**Table of layer spacing, band gap, mean nearest-neighbour distance and energy above the bulk for sheets that contain sulfur**

For 10 sheets that contain sulfur, the table reports the layer spacing, band gap, mean nearest-neighbour distance and energy above the bulk as calculated with LDA in VASP 6.6.1.

| crystal | form | layer spacing (Å) | band gap (eV) | mean nearest-neighbour distance (Å) | energy above the bulk (J/m²) |
|---|---|---|---|---|---|
| GeSeS | 4 layers | 5.7957 | 0.000 | 2.46 | 0.20 |
| MoS2 | 2 layers | 6.0023 | 1.178 | 2.38 | 0.21 |
| TaS2 | 2 layers | 5.7123 | 0.000 | 2.45 | 0.31 |
| PtS2 | 3 layers | 4.5855 | 0.452 | 2.37 | 0.33 |
| VS2 | 2 layers | 5.5488 | 0.000 | 2.31 | 0.32 |
| PtSeS | 2 layers | 4.7306 | 0.253 | 2.42 | 0.42 |
| WSeS | 4 layers | 6.2450 | 0.000 | 2.43 | 0.28 |
| GaS | 2 layers | 7.6368 | 1.982 | 2.31 | 0.14 |
| WS2 | 5 layers | 6.0608 | 0.904 | 2.39 | 0.21 |
| BiSbS3 | 2 layers | 8.9454 | 0.443 | 2.72 | 0.22 |

Crystals with a larger layer spacing tend to have a lower energy above the bulk, though not in every case. WSeS runs against this trend. Its layer spacing is larger than that of GeSeS (6.2450 Å against 5.7957 Å), yet its energy above the bulk is higher (0.28 J/m² against 0.20 J/m²). PtSeS shows the highest energy above the bulk in the table, at 0.42 J/m², while GaS shows the lowest energy above the bulk, at 0.14 J/m².